### Calculated values of gap between filled and empty levels and maximum atomic spin moment for rhodium-doped crystals

For 6 rhodium-doped crystals, the following table gives the gap between filled and empty levels and maximum atomic spin moment. These values come from calculations with HSE06, carried out in VASP 6.6.1. Before these calculations, the crystal structures had been relaxed with a different method, namely PBEsol.

```
crystal  crystal structure                      defect  gap between filled and empty levels (eV)  max. spin moment of an atom (μB)
CaF2              fluorite  Rh-doped, cell of 24 atoms                                      4.40                              2.62
LiTaO3                 R3c  Rh-doped, cell of 40 atoms                                      2.52                              1.67
BaTiO3                 R3m  Rh-doped, cell of 35 atoms                                      1.28                              0.66
MoO3                P2_1/c  Rh-doped, cell of 32 atoms                                      1.25                              1.09
SnS2              I4_1/amd  Rh-doped, cell of 24 atoms                                      0.00                              0.13
NiO                   R-3m  Rh-doped, cell of 28 atoms                                      0.00                              1.65
```

Rh-doped CaF2 stands out with a maximum atomic spin moment of 2.62 μB, the largest in the table, while the maximum atomic spin moment of Rh-doped SnS2, at 0.13 μB, is the smallest. On the whole, the gap between filled and empty levels and the maximum atomic spin moment rise together: where the gap between filled and empty levels is larger, the maximum atomic spin moment is mostly larger too, with some exceptions. A counterexample is provided by Rh-doped BaTiO3, whose gap between filled and empty levels of 1.28 eV is larger than the 0.00 eV of Rh-doped NiO, while its maximum atomic spin moment (0.66 μB) is nevertheless smaller than the 1.65 μB of Rh-doped NiO.